### Comparing mean nearest-neighbour distance and surface energy across films with (11-20) faces that contain phosphorus

For 15 films with (11-20) faces that contain phosphorus, we worked out the mean nearest-neighbour distance and surface energy. The method was PET-OMat-S, and the program was UPET. The table shows the values.

```
crystal          crystal structure    film  mean nearest-neighbour distance (Å)  surface energy (J/m²)
K4ZnP2(11-20)                 R-3m   8.4 Å                                2.786                  0.279
In2BSb2P(11-20)               P3m1   4.2 Å                                2.385                  0.295
B2PN(11-20)                    R3m  13.0 Å                                1.653                  0.297
Al2SbP(11-20)                 P3m1  14.3 Å                                2.444                  0.421
In2AsP(11-20)                 P3m1   8.4 Å                                2.580                  0.437
GaBP2(11-20)                  P3m1   5.2 Å                                2.036                  0.604
Al3AsP2(11-20)                P3m1   3.9 Å                                2.330                  0.646
GaP(11-20)                wurtzite   7.7 Å                                2.347                  0.657
Ga2AsP(11-20)                  R3m   5.9 Å                                2.393                  0.658
Ga2PN(11-20)                   R3m   5.3 Å                                2.028                  0.664
Al2GaP3(11-20)                P3m1   3.9 Å                                2.307                  0.668
AlIn2P3(11-20)                P3m1   6.1 Å                                2.453                  0.672
AlGa4P5(11-20)                 R3m   7.6 Å                                2.355                  0.770
Al3As2P(11-20)                P3m1   6.0 Å                                2.406                  0.787
MoP(11-20)                 WC type   4.8 Å                                2.389                  2.166
```

The highest surface energy belongs to MoP(11-20), with 2.166 J/m². The lowest surface energy belongs to K4ZnP2(11-20), with 0.279 J/m². Looking at the surface energy and the mean nearest-neighbour distance together, we find no clear relation between them.